Point defects in crystals that contain oxygen and their distance to the site's neighbours, change in volume per atom and maximum gap near the Fermi level

Listed here are 7 point defects in crystals that contain oxygen with their distance to the site's neighbours, change in volume per atom and maximum gap near the Fermi level, calculated with r2SCAN+D3(BJ) in the unnamed code.

```
crystal   crystal structure                      defect  mean distance to neighbours (Å)  change in volume (%)  max. gap near the Fermi level (eV)
Zr3TiO8               I-42m  Nb-doped, cell of 48 atoms                           1.9821                 -0.30                               3.177
Mg3Zn2O5               R-3m  Al-doped, cell of 70 atoms                           1.9572                  0.40                               3.205
Ca2Nb2O7              Fd-3m  Bi-doped, cell of 44 atoms                           2.2691                  0.60                               2.001
ZrO2                 rutile   N-doped, cell of 24 atoms                           2.1658                  0.92                               2.246
MgSnO2                   Cm   F-doped, cell of 32 atoms                           2.3152                  1.82                               1.104
MgZnO2                P-4m2  In-doped, cell of 32 atoms                           2.0992                  2.84                               2.153
Al4Bi2O9               Pbam   P-doped, cell of 30 atoms                           2.4287                  4.33                               1.095
```

The maximum gap near the Fermi level is largest for Al-doped Mg3Zn2O5 and smallest for P-doped Al4Bi2O9. In general, a larger maximum gap near the Fermi level goes with a smaller distance to the site's neighbours, with some exceptions. For N-doped ZrO2 and In-doped MgZnO2 the order is not as expected. N-doped ZrO2 has a larger maximum gap near the Fermi level (2.246 eV against 2.153 eV) and a larger distance to the site's neighbours (2.1658 Å against 2.0992 Å).